For 14 crystals of four elements, I computed the formation energy and volume per atom with VASP at the PBE level, and the results are collected in the following table. Unlike the other columns, the mean atomic mass was not calculated but derived from the formula of each crystal.

| crystal | formation energy (eV/atom) | volume per atom (Å³) | mean atomic mass (u) |
|---|---|---|---|
| Li8MgMn3Ni4 (P-43m) | 0.08 | 13.35 | 29.96 |
| Fe5Co4Ni3Pt2 (P4mm) | -0.04 | 12.05 | 77.23 |
| In2AgAu5O4 (Pm) | -0.14 | 20.07 | 115.53 |
| AlGa2BiN4 (Pm) | -0.21 | 13.41 | 53.93 |
| La2TlCdAg4 (P4/mmm) | -0.28 | 24.12 | 128.26 |
| MgAl5FeNi3 (P3m1) | -0.39 | 14.45 | 39.11 |
| Al3Ga2As3N2 (Cm) | -0.43 | 17.55 | 47.32 |
| LaAl6Ni4Cu2 (Immm) | -0.47 | 14.48 | 50.97 |
| Sn2Pb3SeS4 (R3m) | -0.49 | 26.84 | 106.62 |
| RbCaScN2 (P-4m2) | -0.60 | 24.30 | 39.70 |
| Ba4Bi2PN (Amm2) | -0.65 | 36.05 | 126.53 |
| NaSr4Fe10P10 (I4/m) | -0.78 | 16.39 | 49.67 |
| AlGaCu2O4 (P-3m1) | -1.69 | 10.84 | 35.97 |
| ZrTiPb2O6 (Fm-3m) | -2.38 | 13.52 | 64.95 |

No clear trend links the formation energies in the table to the volumes per atom.

These calculations say nothing about whether every crystal listed can be made, and some exist only on paper.